Notes on point defects in crystals that contain phosphorus: defect formation energy, maximum shift of a host atom and outward shift of the neighbours

Below are 12 point defects in crystals that contain phosphorus. For each, the defect formation energy, maximum shift of a host atom and outward shift of the neighbours were calculated with PBEsol, using VASP.

| crystal | crystal structure | defect | defect formation energy (eV) | max. shift of a host atom (Å) | mean outward shift of neighbours (Å) |
|---|---|---|---|---|---|
| LuNiP | half-Heusler | P vacancy, cell of 23 atoms | 4.67 | 0.127 | 0.127 |
| In2SbP | P3m1 | Sb-on-In antisite (next to 3 P and 1 Sb), cell of 36 atoms | 1.35 | 0.181 | 0.102 |
| In2AsP | P3m1 | As-on-P antisite, cell of 36 atoms | 0.01 | 0.075 | 0.062 |
| Nb2AsP | Imm2 | As vacancy, −0.75% biaxial strain in the (001) plane, cell of 35 atoms | 3.92 | 0.041 | -0.021 |
| Ca3Ag3As2P | P-62m | Ag-on-Ca antisite, cell of 27 atoms | 3.22 | 0.091 | -0.024 |
| AlGa3AsP3 | R3m | P vacancy (site 2 of 3), cell of 31 atoms | 3.14 | 0.311 | -0.112 |
| Ga3Sb2P | P3m1 | Ga-on-Sb antisite (site 2 of 2), cell of 24 atoms | 0.87 | 0.155 | -0.149 |
| Ga2SbP | P-4m2 | P-on-Sb antisite, +1% biaxial strain in the (001) plane, cell of 32 atoms | -0.58 | 0.199 | -0.198 |
| Al3Ga2As2P3 | Cm | Ga vacancy (next to 2 As and 2 P), cell of 29 atoms | 4.10 | 0.234 | -0.203 |
| GaInSbP | Pmm2 | Ga vacancy, cell of 31 atoms | 2.14 | 0.566 | -0.304 |
| Al3GaSbAs2P | Pm | Al vacancy (next to 3 As and 1 Sb), cell of 31 atoms | 2.51 | 0.857 | -0.329 |
| GaIn2SbP2 | P3m1 | P vacancy (next to 1 Ga and 3 In), cell of 23 atoms | 2.02 | 0.407 | -0.369 |

An inverse trend is visible. Crystals with a larger outward shift of the neighbours mostly show a smaller maximum shift of a host atom. The P vacancy in LuNiP is an exception. Its outward shift of the neighbours is larger than that of the As vacancy in Nb2AsP (0.127 Å against -0.021 Å). Yet its maximum shift of a host atom, 0.127 Å, is larger than that of the As vacancy in Nb2AsP, 0.041 Å. The same holds for the Sb-on-In antisite in In2SbP and the Ag-on-Ca antisite in Ca3Ag3As2P. The outward shift of the neighbours of the Sb-on-In antisite in In2SbP is 0.102 Å, and that of the Ag-on-Ca antisite in Ca3Ag3As2P is -0.024 Å. Thus the Sb-on-In antisite in In2SbP has the larger outward shift of the neighbours. Its maximum shift of a host atom of 0.181 Å is nevertheless larger than the 0.091 Å of the Ag-on-Ca antisite in Ca3Ag3As2P. At the top of the range lies the P vacancy in LuNiP, with an outward shift of the neighbours of 0.127 Å. At the bottom lies the P vacancy in GaIn2SbP2, with -0.369 Å. Of the crystals listed, 7 contain gallium. Their mean outward shift of the neighbours is -0.238 Å. The mean for the remainder is 0.049 Å. All defects considered here are neutral. Energies are given for atoms exchanged with the pure elements.